The maximum zone-centre phonon frequency without LO shift, refractive index and Young's modulus of crystals that contain barium

This table gives the maximum zone-centre phonon frequency without LO shift, refractive index and Young's modulus for 9 crystals that contain barium. The values come from calculations with PBEsol, done in VASP.

| crystal | structure | max. phonon at Γ, no LO shift (cm⁻¹) | long-wavelength refractive index | Young's modulus (GPa) |
|---|---|---|---|---|
| BaMg2P2 | P-3m1 | 301.92 | 2.933 | 95.6 |
| KBaNbPbO6 | F-43m | 788.42 | 2.392 | 206.7 |
| Ba2ScNbO6 | Fm-3m | 793.46 | 2.292 | 245.6 |
| Ba2HfTiO6 | Amm2 | 708.28 | 2.269 | 234.9 |
| BaS | rock salt | 147.50 | 2.250 | 65.7 |
| Ba2YNbO6 | Fm-3m | 798.59 | 2.208 | 208.1 |
| BaO | NiAs type | 426.89 | 2.159 | 79.9 |
| BaSrHf2O6 | I-42m | 802.25 | 2.143 | 251.3 |
| BaO | rock salt | 78.34 | 2.092 | 97.5 |

Of all crystals in the table, BaMg2P2 has the highest refractive index, at 2.933. The lowest refractive index belongs to BaO (rock salt), at 2.092. In this table, the Young's modulus and the refractive index show no clear relation. The Young's modulus is almost equal for BaMg2P2 (95.6 GPa) and BaO (rock salt) (97.5 GPa). The refractive index, however, is 2.933 for BaMg2P2 and 2.092 for BaO (rock salt).